Calculated maximum lasting d-shell moment and maximum instantaneous d-shell moment for crystals of two elements

Below you'll find the maximum lasting d-shell moment and maximum instantaneous d-shell moment of 6 crystals of two elements. Everything was calculated in w2dynamics at the PBEsol+DMFT level. Before any of this, the crystal structures were relaxed using HSE06. The DMFT results are for the paramagnetic state at 600 K. The mean atomic mass follows directly from the chemical formula, so no calculation was needed for it.

```
crystal    structure  max. lasting moment of a d shell (μB)  max. instantaneous moment of a d shell (μB)  mean atomic mass (u)
MnTe     zinc blende                                   4.83                                          4.8                  91.3
MoO2        fluorite                                   1.87                                          2.2                  42.6
MnS         wurtzite                                   4.80                                          4.8                  43.5
TiO2            Pbcn                                   0.00                                          1.2                  26.6
RuGe           P2_13                                   0.08                                          1.5                  86.8
FeSi           P2_13                                   0.27                                          1.6                  42.0
```

The range of maximum lasting d-shell moment runs from 0.00 μB for TiO2 up to 4.83 μB for MnTe. There's a general trend here: the larger the maximum lasting d-shell moment, the larger the maximum instantaneous d-shell moment, more or less.